### A table of change in volume per atom, distance to the site's neighbours and maximum gap near the Fermi level for point defects in crystals that contain sulfur

The table below lists the change in volume per atom, distance to the site's neighbours and maximum gap near the Fermi level of 11 point defects in crystals that contain sulfur, calculated with r2SCAN in VASP.

```
crystal     crystal structure                      defect  change in volume (%)  mean distance to neighbours (Å)  max. gap near the Fermi level (eV)
PtS                  P4_2/mmc  Ge-doped, cell of 32 atoms                   0.7                           2.3840                                 0.2
Pb4Se3S                P4/mmm                    12.5% Au                  -0.7                           3.0386                                 0.6
CdHgS2                    R3m  Al-doped, cell of 28 atoms                  -1.0                           2.2809                                 0.7
Ga2CdS4                spinel                    12.5% Sb                   1.3                           2.5973                                 0.8
SnS2                 I4_1/amd  Ta-doped, cell of 24 atoms                  -0.3                           2.4762                                 0.8
Zn2SeS                   P3m1                    8.33% Sb                   0.9                           2.5511                                 1.2
Zn2BeCd3S6               P3m1  Al-doped, cell of 36 atoms                  -0.5                           2.2733                                 1.7
AlCuS2                  I-42d  Pb-doped, cell of 32 atoms                   3.5                           2.6482                                 1.7
ZnS                      P3m1                    4.17% Cl                   1.6                           2.5450                                 2.3
NaYS2                    R-3m  Cd-doped, cell of 28 atoms                  -0.8                           2.8384                                 2.6
AlPS4                     I-4                      20% Ge                   0.7                           2.2105                                 2.7
```

Compare the maximum gap near the Fermi level and distance to the site's neighbours columns: no clear pattern links them.